A table of calculated heat capacity at 300 K and linear thermal expansion coefficient at 300 K for crystals of space group Pm-3m

Calculations with PBEsol in Quantum ESPRESSO gave the heat capacity at 300 K and linear thermal expansion coefficient at 300 K for 19 crystals of space group Pm-3m, which are tabulated below.

```
crystal   isobaric heat capacity at 300 K (J/(K·mol of atoms))  linear thermal expansion at 300 K (×10⁻⁶/K)
CaB6                                                      13.5                                          5.5
Ti4CN3                                                    18.1                                          6.3
TiNb3C4                                                   18.3                                          5.3
Ti3AlN4                                                   18.5                                          7.3
Sc4SN3                                                    20.9                                         12.2
Sc3InC                                                    22.1                                          8.1
InNi3N                                                    22.6                                         11.0
Sc4SbP3                                                   23.0                                         10.7
Sc4As3P                                                   23.2                                         10.2
SrCd3O4                                                   23.2                                         16.4
La4AsP3                                                   24.0                                          9.3
Sc4Sb3P                                                   24.0                                         14.1
BaCa3S4                                                   24.0                                         14.9
La4P3Te                                                   24.3                                         10.0
Ca4TeSe3                                                  24.4                                         15.7
KNa3F4                                                    24.7                                         39.7
La4PTe3                                                   25.1                                         12.1
KNa3Cl4                                                   25.8                                         42.4
Pb4TeSe3                                                  26.1                                         24.5
```

In general, a larger linear thermal expansion coefficient at 300 K went together with a higher heat capacity at 300 K, although not in every case. The comparison of Sc4SN3 with La4AsP3 ran counter to this: a linear thermal expansion coefficient at 300 K of 12.2 ×10⁻⁶/K against 9.3 ×10⁻⁶/K came with a heat capacity at 300 K of 20.9 J/(K·mol of atoms) against 24.0 J/(K·mol of atoms), so the heat capacity at 300 K of Sc4SN3 was lower. The trend was likewise not followed by SrCd3O4 relative to La4PTe3. The linear thermal expansion coefficient at 300 K was 16.4 ×10⁻⁶/K for SrCd3O4 and 12.1 ×10⁻⁶/K for La4PTe3, while the heat capacity at 300 K was 23.2 J/(K·mol of atoms) for SrCd3O4 and 25.1 J/(K·mol of atoms) for La4PTe3, so a larger linear thermal expansion coefficient at 300 K was paired with a heat capacity at 300 K that was lower. The largest linear thermal expansion coefficient at 300 K in the table was found for KNa3Cl4, at 42.4 ×10⁻⁶/K, and the smallest for TiNb3C4, at 5.3 ×10⁻⁶/K. Grouping the crystals showed a mean linear thermal expansion coefficient at 300 K of 6.3 ×10⁻⁶/K for the 3 that contain titanium, against 16.1 ×10⁻⁶/K for all others.